# The density and band gap of crystals that contain selenium

The table below lists the density and band gap of 13 crystals that contain selenium. All values were calculated with PBE in GPAW.

| crystal | density (g/cm³) | band gap (eV) |
|---|---|---|
| ZrHf2Se6 (P-3m1) | 7.216 | 0.0 |
| RbLuSe2 (R-3m) | 5.781 | 2.0 |
| CsBSe3 (P2_1/c) | 4.087 | 1.6 |
| Mg3Pb3Se4S2 (P4mm) | 5.917 | 1.0 |
| SrPbSe2 (R-3m) | 6.099 | 1.5 |
| Cs2Ni2PdSe4 (C2/m) | 5.054 | 0.7 |
| NiSe (rock salt) | 7.365 | 0.0 |
| Ga2TeSe (Pbcm) | 5.431 | 0.2 |
| Hg6Te3SeS2 (P31m) | 7.373 | 0.0 |
| ZnPtSe2 (C2/m) | 8.111 | 0.2 |
| Zn4SeS3 (P-43m) | 4.331 | 1.7 |
| BaZrAu2Se4 (Imm2) | 6.122 | 0.0 |
| SrAgSeBr (P4/nmm) | 5.499 | 0.7 |

There is a tendency here: a higher density usually goes along with a smaller band gap. The trend is not followed by SrPbSe2 and Ga2TeSe. The density of SrPbSe2 is higher (6.099 g/cm³, against 5.431 g/cm³ for Ga2TeSe), while the band gap of SrPbSe2, at 1.5 eV, is larger than the 0.2 eV of Ga2TeSe. SrPbSe2 and BaZrAu2Se4 have nearly the same density (6.099 g/cm³ and 6.122 g/cm³), but clearly different values of the band gap: 1.5 eV and 0.0 eV. Of all the crystals in the table, ZnPtSe2 has the highest density, 8.111 g/cm³, and CsBSe3 has the lowest, 4.087 g/cm³. Expect the PBE band gaps to be somewhat smaller than measured band gaps.